### Table of computed outward shift of the neighbours and maximum gap near the Fermi level for point defects in crystals that contain tellurium

For 19 point defects in crystals that contain tellurium, the table reports the outward shift of the neighbours and maximum gap near the Fermi level. All entries come from PBE calculations that we run in GPAW 26.7.0.

| crystal | crystal structure | defect | mean outward shift of neighbours (Å) | max. gap near the Fermi level (eV) |
|---|---|---|---|---|
| Ge2Sn4Te5Se | P3m1 | Ge-on-Te antisite (site 1 of 5), cell of 36 atoms | -0.33 | 0.21 |
| Ga2TeSe | – | Se vacancy, sheet, cell of 35 atoms | -0.18 | 0.50 |
| ZnHgTeS | R3m | Hg vacancy, cell of 27 atoms | -0.12 | 0.38 |
| Cd4Te2SeS | R3m | Se vacancy, cell of 31 atoms | -0.11 | 0.39 |
| Ge2TeS | Pm | Te vacancy, +0.8% biaxial strain in the (001) plane, cell of 31 atoms | -0.10 | 0.42 |
| Bi2Te2Se | – | Bi-on-Te antisite, sheet, cell of 35 atoms | -0.09 | 0.73 |
| Ge5Te4S | Cm | Te vacancy (site 3 of 4), cell of 29 atoms | -0.09 | 0.23 |
| Bi3SbTe3Se3 | – | Se vacancy (next to 3 Bi), sheet, cell of 19 atoms | -0.07 | 0.44 |
| Bi3SbTe6 | – | Sb-on-Bi antisite (site 1 of 3), sheet, cell of 20 atoms | -0.06 | 0.75 |
| InBi2SbTe3Se3 | – | Sb-on-Bi antisite (next to 4 Se and 2 Te), sheet, cell of 20 atoms | -0.05 | 0.66 |
| Zn2TeSe | P3m1 | Zn vacancy (next to 4 Se), cell of 31 atoms | -0.05 | 0.96 |
| Bi2Te3 | – | Bi-on-Te antisite (6-fold site), sheet, cell of 35 atoms | -0.01 | 0.67 |
| MoTeS | – | Mo vacancy, sheet, cell of 35 atoms | 0.03 | 0.23 |
| Pb3Te2Se | P-3m1 | Pb vacancy (next to 3 Se and 3 Te), cell of 23 atoms | 0.05 | 0.67 |
| SrCaTeS | R3m | Sr-on-Ca antisite, cell of 28 atoms | 0.07 | 1.57 |
| MgCd3Te4 | P3m1 | Te vacancy (site 1 of 4), cell of 31 atoms | 0.08 | 1.06 |
| BaTe | rock salt | Ba vacancy, cell of 31 atoms | 0.10 | 1.75 |
| Zn2TeS | P-4m2 | S vacancy, cell of 31 atoms | 0.11 | 1.47 |
| Ga7Te10 | R32 | Ga vacancy (site 1 of 3), cell of 33 atoms | 0.15 | 0.67 |

A larger outward shift of the neighbours mostly goes with a larger maximum gap near the Fermi level in this set. Compared with the Bi-on-Te antisite in Bi2Te2Se, the Mo vacancy in MoTeS has a larger outward shift of the neighbours (0.03 Å against -0.09 Å), yet a smaller maximum gap near the Fermi level (0.23 eV against 0.73 eV), contrary to the trend. Averaged over the 3 crystals that contain germanium, the maximum gap near the Fermi level is 0.29 eV. The other crystals give a mean of 0.81 eV.